The following table summarises band gaps for 9 crystals of space group R3 that contain oxygen. The values were computed in FLEUR MaX-R8.1 at the PBEsol level. Mean atomic masses were determined from the formulae and are not outputs of the calculations.

| crystal | band gap (eV) | mean atomic mass (u) |
|---|---|---|
| LuGaO3 | 3.09 | 58.5 |
| Zn2GePbO6 | 0.35 | 50.7 |
| ScIn3O6 | 2.12 | 48.5 |
| LuScAlInO6 | 3.51 | 45.8 |
| LaSc2FeO6 | 1.11 | 38.1 |
| AlGa2InO6 | 2.61 | 37.7 |
| Sc3GaO6 | 4.31 | 30.1 |
| MgTi2NiO6 | 1.24 | 27.5 |
| TiAl3O6 | 0.00 | 22.5 |

At the ends of the range of the band gap stand Sc3GaO6 (4.31 eV) and TiAl3O6 (0.00 eV). Within this set, the mean atomic mass cannot be inferred from the band gap, as no clear relation between them is seen. A mean band gap of 3.34 eV is obtained for the 3 crystals that contain gallium, compared with 1.39 eV for the rest.

Whether each of these crystals can actually be made is not established by such calculations, and some exist only on paper.